# Electron affinity and minimum direct gap calculated for films that contain potassium

We calculated the electron affinity and minimum direct gap of 10 films that contain potassium with PBE in SIESTA. The results are collected in the table. The structures used here had been relaxed with PBEsol in a previous step.

```
crystal         crystal structure    film  electron affinity (eV)  minimum direct gap (eV)
KAgSiO3(001)                 C2/c   5.0 Å                    1.53                    2.825
KNa2SbS4(001)               I-42m  11.7 Å                    3.64                    2.241
K2PtH4(100)                I4/mmm  11.3 Å                    2.06                    2.683
KLaHf2O6(100)               I-42m   5.7 Å                    1.09                    3.910
K2BiSbTe4(010)               C2/m  11.2 Å                    3.18                    0.949
KClO4(001)                   Pnma   7.3 Å                    1.38                    5.914
K4ZnP2(11-20)                R-3m  13.9 Å                    1.58                    0.583
KSbO3(11-20)                  R-3   8.1 Å                    3.81                    2.258
K5Br2Cl3(100)                Immm   6.7 Å                    0.97                    4.292
KMo3Te3(0001)              P6_3/m   9.1 Å                    3.97                    0.217
```

The electron affinity and the minimum direct gap tend to run in opposite directions: a larger electron affinity usually comes with a smaller minimum direct gap. KSbO3(11-20) does not follow this tendency: its electron affinity is larger than that of K4ZnP2(11-20) (3.81 eV compared with 1.58 eV), yet its minimum direct gap is larger (2.258 eV compared with 0.583 eV). KMo3Te3(0001) shows the largest electron affinity in the table, 3.97 eV, while K5Br2Cl3(100) shows the smallest, 0.97 eV.